Longitudinal speed of sound, shear modulus and Poisson's ratio for crystals that contain mercury

Calculated values (PET-OMat-S+D3(BJ), UPET) of the longitudinal speed of sound, shear modulus and Poisson's ratio are tabulated for 13 crystals that contain mercury.

| crystal | longitudinal speed of sound (km/s) | shear modulus (GPa) | Poisson's ratio |
|---|---|---|---|
| Cd2HgTe3 (I-4m2) | 2.829 | 10.0 | 0.3784 |
| CdHg3Te3Se (Cm) | 2.734 | 11.3 | 0.3683 |
| Cd4HgTe2Se3 (Cm) | 3.169 | 12.5 | 0.3720 |
| HgCdTe2 (P3m1) | 2.910 | 12.5 | 0.3594 |
| Hg2TeSe (R3m) | 2.801 | 13.3 | 0.3616 |
| CdHg4Te5 (I-4m2) | 2.840 | 13.9 | 0.3466 |
| ZnHg3Se4 (Cm) | 3.005 | 13.9 | 0.3674 |
| KHgSb (P6_3/mmc) | 2.766 | 15.0 | 0.2543 |
| CdHg5S6 (P31m) | 3.304 | 15.3 | 0.3748 |
| Mg3HgSeS3 (Pm) | 4.437 | 15.9 | 0.3686 |
| Zn2Hg3Te4Se (Cm) | 3.032 | 16.0 | 0.3374 |
| Zn2HgSe2S (Imm2) | 3.836 | 22.2 | 0.3354 |
| Lu2HgS4 (spinel) | 3.936 | 25.1 | 0.3411 |

The shear modulus ranges from 10.0 GPa for Cd2HgTe3 to 25.1 GPa for Lu2HgS4. Crystals with a higher longitudinal speed of sound mostly have a higher shear modulus as well. An exception is Cd4HgTe2Se3: its longitudinal speed of sound is higher than that of KHgSb (3.169 km/s against 2.766 km/s), yet its shear modulus is lower (12.5 GPa against 15.0 GPa).